Results on defect formation energy and maximum shift of a host atom for point defects in crystals that contain zinc

So far, 17 point defects in crystals that contain zinc have been calculated with MACE-MPA-0+D3(BJ) in MACE, and their defect formation energy and maximum shift of a host atom are listed in the table.

```
crystal        crystal structure                                              defect  defect formation energy (eV)  max. shift of a host atom (Å)
Li6ZnCl8                   Fm-3m                   Cl interstitial, cell of 31 atoms                           1.7                           1.74
MgZn3O4                     Amm2                   Mg interstitial, cell of 33 atoms                           0.0                           1.29
Zn3CdO4                     P3m1                   Zn interstitial, cell of 33 atoms                           1.8                           1.10
Zn2CdHg3Se3S3               P31m                 Hg-on-Se antisite, cell of 36 atoms                           2.4                           0.88
ZnCO3                       R-3c                    C interstitial, cell of 41 atoms                           4.4                           0.82
ZnIn4CdO8                  F-43m                    O interstitial, cell of 29 atoms                           1.2                           0.74
MgZnHgTe3                   P3m1                   Cu interstitial, cell of 25 atoms                           1.1                           0.62
Mg5ZnO6                     P31m          Mg vacancy (site 2 of 2), cell of 35 atoms                           7.3                           0.43
MgZn2O3                       Cm          Mg vacancy (site 1 of 2), cell of 35 atoms                           6.9                           0.42
MgZn3Te4                   I-42m                   Zn interstitial, cell of 33 atoms                           1.6                           0.24
Zn2SeS                     P-4m2                   Zn interstitial, cell of 33 atoms                           2.1                           0.23
ZnO                  zinc blende                   Zn interstitial, cell of 33 atoms                           6.3                           0.23
Zn2HgTe2Se                  P3m1  Hg-on-Te antisite (next to 4 Zn), cell of 24 atoms                           2.3                           0.18
CdZnS2                      P3m1                   Zn interstitial, cell of 37 atoms                           1.9                           0.18
MgZn4O5                     R-3m           O vacancy (site 1 of 3), cell of 39 atoms                           5.9                           0.13
MgZn2Se3                    P3m1                 Zn-on-Mg antisite, cell of 24 atoms                           1.1                           0.09
Mg3Zn5O8                      Cm   Mg-on-Zn antisite (site 2 of 4), cell of 32 atoms                          -2.5                           0.03
```

In this table, defect formation energy and maximum shift of a host atom show no clear relation to each other. Among these crystals, the Cl interstitial in Li6ZnCl8 has the largest maximum shift of a host atom (1.74 Å) and the Mg-on-Zn antisite in Mg3Zn5O8 the smallest (0.03 Å).

In these results, defects are neutral and energies refer to atoms exchanged with the pure elements.